Each row gives c-axis thermal expansion coefficient at 300 K and bulk modulus for one of 7 crystals of two elements. The numbers were calculated with PBEsol, using VASP.

\begin{tabular}{lrrr}
\hline
crystal & structure & c-axis thermal expansion coefficient at 300 K (×10⁻⁶/K) & bulk modulus (GPa) \\
\hline
CaHg2 & P6/mmm & 66.19 & 46.34 \\
ZnTe & wurtzite & 8.12 & 50.41 \\
BaSi2 & CdI2 type & 7.21 & 57.80 \\
ZnS & P6\_3mc & 6.12 & 78.99 \\
SiGe & P-3m1 & 4.05 & 81.07 \\
WMo2 & I4/mmm & 4.83 & 296.15 \\
ReB2 & P6\_3/mmc & 3.65 & 361.77 \\
\hline
\end{tabular}

ReB2 has the highest bulk modulus here (361.77 GPa). CaHg2 has the lowest (46.34 GPa). On the whole, the bulk modulus is lower in crystals whose c-axis thermal expansion coefficient at 300 K is larger. The tendency does not hold for WMo2 compared with SiGe. WMo2 has the larger c-axis thermal expansion coefficient at 300 K, 4.83 ×10⁻⁶/K against 4.05 ×10⁻⁶/K. Its bulk modulus of 296.15 GPa is still higher than the 81.07 GPa of SiGe.